# Crystals that contain aluminium, minimum direct gaps

Here are 12 crystals that contain aluminium. Their minimum direct gaps were calculated with vdW-DF-cx in SIESTA. The structures were relaxed with PBEsol beforehand. Mean atomic masses are from the formulas, not from the runs.

| crystal | minimum direct gap (eV) | mean atomic mass (u) |
|---|---|---|
| Al4C3 (R-3m) | 1.944 | 20.6 |
| ScAlN2 (Pmc2_1) | 2.298 | 25.0 |
| NbAlO4 (C2/m) | 3.760 | 30.6 |
| Al4GaInN6 (Cm) | 2.583 | 31.4 |
| Al2GaInO6 (Cm) | 2.949 | 33.5 |
| Al3GaS6 (R-3) | 1.344 | 34.3 |
| Al2GaInS6 (Cm) | 0.989 | 43.1 |
| Al3As2P (P3m1) | 2.284 | 43.6 |
| AlGa2In3N6 (P31m) | 0.661 | 49.6 |
| Al2GaInSe6 (Cm) | 0.749 | 71.2 |
| AlGaIn2SbAs3 (Pmm2) | 0.243 | 84.1 |
| Al2Te3 (Cc) | 1.482 | 87.4 |

NbAlO4 tops the table in minimum direct gap with 3.760 eV, while AlGaIn2SbAs3 sits at the bottom with 0.243 eV. A larger minimum direct gap usually goes with a lower mean atomic mass. Compare Al2GaInO6 and Al4C3: the minimum direct gap of Al2GaInO6 is larger (2.949 eV against 1.944 eV), while its mean atomic mass is higher (33.5 u against 20.6 u).